Let's look at 10 crystals of space group C2 that contain nitrogen. We use VASP 6.6.1 with PBEsol to calculate their volume per atom and band gap, and the table sums them up. We work out the mean atomic mass from the formula, so it isn't a result of the calculations.

```
crystal	mean atomic mass (u)	volume per atom (Å³)	band gap (eV)
Ta2Nb2P3N	81.8	14.37	0.00
Os2N3F3	59.9	12.19	0.00
Hf2Si3PbN8	54.3	11.83	1.38
ZrHfTi2Nb2N6	52.9	10.51	0.00
ScGa2In3N6	51.1	11.37	0.96
ZrHf2Si2GeN8	49.2	11.89	1.70
Mg3Zn3In4N8	46.7	13.57	0.00
InAlN2	42.5	12.29	0.97
Sc2GaInB2N6	31.7	11.20	1.64
YSc2B3N6	24.6	12.74	2.05
```

When the mean atomic mass goes up, the band gap mostly goes down. Take Hf2Si3PbN8 and Mg3Zn3In4N8. The mean atomic mass of Hf2Si3PbN8 is higher, 54.3 u against 46.7 u, but its band gap, 1.38 eV, is larger than that of Mg3Zn3In4N8, 0.00 eV. We get a mean band gap of 1.55 eV for the 3 crystals that contain scandium and 0.58 eV for all the others.